## Table of density, effective electron mass and lattice parameter c for crystals of space group P-3 that contain oxygen

Here we collect the density, effective electron mass and lattice parameter c of 7 crystals of space group P-3 that contain oxygen. The values come from calculations with r2SCAN, run in VASP. The column for mean atomic mass does not come from the calculations. It is taken from the formula.

| crystal | density (g/cm³) | electron mass (mₑ) | c (Å) | mean atomic mass (u) |
|---|---|---|---|---|
| K3NaSe2O6 | 3.190 | 1.333 | 6.68 | 32.9 |
| Na2TeO3 | 4.090 | 1.095 | 6.28 | 36.9 |
| Sr3Si6N2O12 | 3.669 | 0.493 | 6.22 | 28.3 |
| KNa3Te2O6 | 3.900 | 1.461 | 6.42 | 38.3 |
| BaSr2Si6N2O12 | 3.867 | 0.504 | 6.24 | 30.5 |
| K3NaTe2O6 | 3.719 | 1.179 | 6.78 | 41.0 |
| Ba3Si6N2O12 | 4.184 | 0.510 | 6.49 | 34.8 |

In most cases, a larger effective electron mass comes with a higher mean atomic mass. K3NaSe2O6 and Na2TeO3 go against this trend. K3NaSe2O6 has the larger effective electron mass of the two, 1.333 mₑ against 1.095 mₑ. Yet its mean atomic mass is lower: 32.9 u against 36.9 u.

In this table, the effective electron mass of KNa3Te2O6 is the largest, at 1.461 mₑ. That of Sr3Si6N2O12 is the smallest, at 0.493 mₑ. Crystals that contain silicon number 3. On average their effective electron mass is 0.502 mₑ, against 1.267 mₑ for the others.